Table of work function, density of states near the Fermi level, surface energy and band gap for films that contain oxygen

This section records the work function, density of states near the Fermi level, surface energy and band gap calculated for 7 films that contain oxygen. All values came from r2SCAN calculations carried out in the unnamed plane-wave code.

| crystal | crystal structure | film | work function (eV) | DOS within 0.2 eV of the Fermi level (states/eV per atom) | surface energy (J/m²) | band gap (eV) |
|---|---|---|---|---|---|---|
| TiWO4(100) | Pmma | 5.9 Å | 3.840 | 0.2 | 1.1 | 0.0 |
| ZrO(10-10) | P-62m | 12.1 Å | 3.690 | 0.5 | 2.5 | 0.0 |
| LiTiO2(11-20) | R-3m | 5.8 Å | 2.748 | 0.4 | 1.9 | 0.0 |
| Sr2AlO4(001) | I4/mmm | 18.7 Å | 4.234 | 1.1 | 0.7 | 0.0 |
| VO2(101) | rutile | 4.8 Å | 5.361 | 0.2 | 1.0 | 0.0 |
| IrO2(110) | rutile | 9.6 Å | 5.997 | 0.6 | 1.8 | 0.0 |
| CsSeO4(001) | I4_1/amd | 7.3 Å | 7.531 | 1.4 | 0.1 | 0.0 |

The table showed a tendency for the surface energy to be lower in crystals where the work function was larger. Compared with Sr2AlO4(001), IrO2(110) had a larger work function, 5.997 eV against 4.234 eV, and yet a higher surface energy, 1.8 J/m² against 0.7 J/m², contrary to the tendency. Of the crystals in the table, ZrO(10-10) had the highest surface energy, at 2.5 J/m², and CsSeO4(001) the lowest, at 0.1 J/m².